Crystals of space group I4/mmm: formation energies

For 17 crystals of space group I4/mmm, the formation energies were computed at the PBEsol level in CP2K and are listed here. The mean atomic mass was not a result of the calculations. It follows from the formula.

| crystal | formation energy (eV/atom) | mean atomic mass (u) |
|---|---|---|
| SrLi2Ta2O7 | -2.9510 | 47.95 |
| Hf2N2O | -2.3982 | 80.20 |
| Zr2N2O | -2.2153 | 45.29 |
| LaRu2Si2 | -0.8431 | 79.44 |
| In2NiCl4 | -0.7529 | 61.45 |
| SnPb4S5 | -0.5679 | 110.78 |
| Cd2Sn2PbS5 | -0.5324 | 82.97 |
| K5Sr2Bi3 | -0.5240 | 99.77 |
| MnAl2Ni3 | -0.4999 | 47.50 |
| Cd3PbSe2S2 | -0.4981 | 95.81 |
| TiTa2W2C5 | -0.4963 | 83.75 |
| Al2Co | -0.4042 | 37.63 |
| Ge5Se4O | -0.2927 | 69.50 |
| BaAl4 | -0.2565 | 49.05 |
| TaNbAl2 | -0.2394 | 81.95 |
| Ti6TaCu4Mo | -0.0594 | 68.19 |
| InAu8Pd4Bi3 | -0.0381 | 171.45 |

Of the crystals in the table, InAu8Pd4Bi3 had the highest formation energy (-0.0381 eV/atom) and SrLi2Ta2O7 the lowest formation energy (-2.9510 eV/atom). We found no clear connection between the mean atomic mass and the formation energy of these crystals. SrLi2Ta2O7 and MnAl2Ni3 had nearly the same mean atomic mass (47.95 u and 47.50 u) but clearly different formation energies (-2.9510 eV/atom and -0.4999 eV/atom).

Some of these crystals exist only on paper, and calculations of this kind do not tell whether they can be made.